Titanium interstitials in crystals that contain oxygen: maximum shift of a host atom and defect formation energy

The table lists maximum shift of a host atom and defect formation energy for 9 titanium interstitials in crystals that contain oxygen. All values were calculated with MACE-MPA-0 in MACE 0.3.16.

```
crystal     crystal structure                             defect  max. shift of a host atom (Å)  defect formation energy (eV)
HfTiAl4O10               Amm2  Ti interstitial, cell of 49 atoms                           0.16                           1.2
ZrTi3O8                    P2  Ti interstitial, cell of 25 atoms                           0.30                          -0.3
ZrHf2TiO8                 I-4  Ti interstitial, cell of 25 atoms                           0.34                           1.8
Hf3TiO8                 I-42m  Ti interstitial, cell of 25 atoms                           0.35                           1.9
Ba3Ti2TaO9             P4/mmm  Ti interstitial, cell of 31 atoms                           0.41                           5.0
BaTiO3               P6_3/mmc  Ti interstitial, cell of 31 atoms                           0.56                           2.9
Zr2HfTiO8                C222  Ti interstitial, cell of 37 atoms                           0.81                           0.3
ZrTi2GeO8                  Cm  Ti interstitial, cell of 37 atoms                           0.82                          -0.7
HfTi2NbO8                  Cm  Ti interstitial, cell of 37 atoms                           2.55                           0.7
```

No crystal here exceeds the Ti interstitial in Ba3Ti2TaO9 in defect formation energy, at 5.0 eV. None falls below the Ti interstitial in ZrTi2GeO8, at -0.7 eV. The defect formation energy and the maximum shift of a host atom show no clear relation in this table.